Crystals of space group C2/m: density and mean nearest-neighbour distance

This entry holds the density and mean nearest-neighbour distance of 19 crystals of space group C2/m, as calculated with HSE06+D3 in VASP. The mean atomic mass is not a calculated result. It follows directly from the formula.

| crystal | density (g/cm³) | mean atomic mass (u) | mean nearest-neighbour distance (Å) |
|---|---|---|---|
| WSeS | 8.51 | 98.29 | 2.43 |
| Bi2TeSeS | 7.29 | 131.32 | 2.89 |
| BiSe2 | 7.28 | 122.31 | 2.59 |
| Sb2Te2Se | 6.28 | 115.54 | 2.91 |
| BiS2 | 6.27 | 91.03 | 2.41 |
| Hf2TiSe4S2 | 6.15 | 87.21 | 2.54 |
| SbSe2 | 5.62 | 93.23 | 2.50 |
| ZrHf4S10 | 5.46 | 75.05 | 2.53 |
| As2Se3 | 5.32 | 77.35 | 2.46 |
| Al2Te5 | 4.98 | 98.85 | 2.65 |
| Ga2Se5 | 4.89 | 76.33 | 2.42 |
| HfTiS4 | 4.67 | 59.10 | 2.44 |
| InBr3 | 4.50 | 88.63 | 2.69 |
| Al2Se5 | 4.15 | 64.12 | 2.40 |
| AlSbI6 | 4.09 | 113.77 | 2.61 |
| AlSbBr6 | 3.50 | 78.52 | 2.37 |
| ZrTiS4 | 3.47 | 44.56 | 2.45 |
| AsCl5 | 2.45 | 42.03 | 2.19 |
| H4C9N2O | 1.64 | 9.76 | 1.20 |

Broadly, a higher density comes with a higher mean atomic mass in this table, although the pattern is not strict. For ZrHf4S10 and AlSbI6 the order is different: ZrHf4S10 has the higher density (5.46 g/cm³ versus 4.09 g/cm³), while its mean atomic mass (75.05 u) is lower than that of AlSbI6 (113.77 u). The lower density of AlSbI6 compared with ZrHf4S10 is explained by volume alone. Each atom of AlSbI6 occupies 46.17 Å³ on average, against 22.84 Å³ in ZrHf4S10, and this outweighs its heavier atoms, because density is mean atomic mass over volume per atom. Of all entries, WSeS shows the highest density (8.51 g/cm³) and H4C9N2O the lowest (1.64 g/cm³).